Maximum atomic spin moment and gap between filled and empty levels in a set of mercury-doped crystals that contain oxygen

The maximum atomic spin moment and gap between filled and empty levels tabulated here were calculated for 8 mercury-doped crystals that contain oxygen. The calculations used r2SCAN and were run in GPAW.

```
crystal   crystal structure                      defect  max. spin moment of an atom (μB)  gap between filled and empty levels (eV)
BPO4                    I-4  Hg-doped, cell of 48 atoms                             0.190                                      0.59
NaIO2F2                Cmcm  Hg-doped, cell of 24 atoms                             0.400                                      0.49
NaNO3                  R-3c  Hg-doped, cell of 40 atoms                             0.364                                      0.47
CaTaAlO5               C2/c  Hg-doped, cell of 32 atoms                             0.195                                      0.40
MgAlInO4               Imma  Hg-doped, cell of 28 atoms                             0.174                                      0.00
AlIn3O6                  R3  Hg-doped, cell of 40 atoms                             0.112                                      0.00
In2O3                  R-3c  Hg-doped, cell of 30 atoms                             0.139                                      0.00
LuAl3O6                  R3  Hg-doped, cell of 40 atoms                             0.128                                      0.00
```

There is a general tendency for the gap between filled and empty levels to be larger where the maximum atomic spin moment is larger, although the pattern is not strict. An exception is Hg-doped NaNO3 compared with Hg-doped BPO4: although the maximum atomic spin moment of Hg-doped NaNO3 is larger (0.364 μB against 0.190 μB), its gap between filled and empty levels is smaller (0.47 eV against 0.59 eV). The 3 crystals that contain indium have a mean gap between filled and empty levels of 0.00 eV, against 0.39 eV for the rest.